**Films with (0001) faces and their density of states near the Fermi level, mean nearest-neighbour distance and surface energy**

The table contains 10 films with (0001) faces. For each crystal it shows the density of states near the Fermi level, mean nearest-neighbour distance and surface energy, calculated with PBE in GPAW.

```
crystal,crystal structure,film,DOS within 0.2 eV of the Fermi level (states/eV per atom),mean nearest-neighbour distance (Å),surface energy (J/m²)
Al3Ni2(0001),P-3m1,4.9 Å,0.33,2.441,1.61
Cu(0001),P6_3/mmc,10.5 Å,0.34,2.565,1.30
Mg3Au(0001),P6_3/mmc,17.1 Å,0.34,2.768,0.87
Al2Cu(0001),CdI2 type,18.7 Å,0.39,2.606,1.16
Li5Sn2(0001),R-3m,6.6 Å,0.43,2.719,0.67
PdPt3Bi8(0001),R-3,7.8 Å,0.60,2.774,0.68
WPb2(0001),P6_222,12.7 Å,0.82,2.891,0.41
Ru(0001),hcp,6.4 Å,0.96,2.597,2.54
W3Mo(0001),R-3m,5.5 Å,0.98,2.553,3.45
Ir(0001),hcp,15.6 Å,1.30,2.706,2.16
```

When the crystals are compared by mean nearest-neighbour distance, those with a larger mean nearest-neighbour distance mostly have a lower surface energy. Compare Ru(0001) and Al3Ni2(0001). Ru(0001) has the larger mean nearest-neighbour distance, 2.597 Å against 2.441 Å. Its surface energy, however, is higher: 2.54 J/m² against 1.61 J/m². Cu(0001) and W3Mo(0001) have nearly the same mean nearest-neighbour distance (2.565 Å and 2.553 Å), but clearly different surface energies (1.30 J/m² and 3.45 J/m²). The highest surface energy in the table belongs to W3Mo(0001) (3.45 J/m²), and the lowest to WPb2(0001) (0.41 J/m²).